The table below lists the phonon-limited resistivity at 300 K and longitudinal speed of sound of 9 crystals that contain arsenic, calculated with PBEsol in the unnamed plane-wave code.

| crystal | structure | resistivity from phonons at 300 K (μΩ cm) | longitudinal speed of sound (km/s) |
|---|---|---|---|
| Mo2AsP | P-6m2 | 12 | 6.880 |
| Ti2AsC | R-3m | 68 | 6.327 |
| AlNi5As | P4/mmm | 12 | 6.250 |
| TaMoAsC | P3m1 | 56 | 6.206 |
| Mo2SbAs | P-6m2 | 21 | 5.744 |
| TaWMo2As4 | Pmm2 | 25 | 5.651 |
| TaWMoAs3 | R3 | 20 | 5.486 |
| TaAs2 | I4/mmm | 13 | 5.008 |
| In2AsP | R-3m | 28 | 4.309 |

Sorting by phonon-limited resistivity at 300 K does not bring the longitudinal speeds of sound into any recognisable pattern. Whether every crystal listed here can actually be made is not something these calculations establish. Some of them exist only on paper.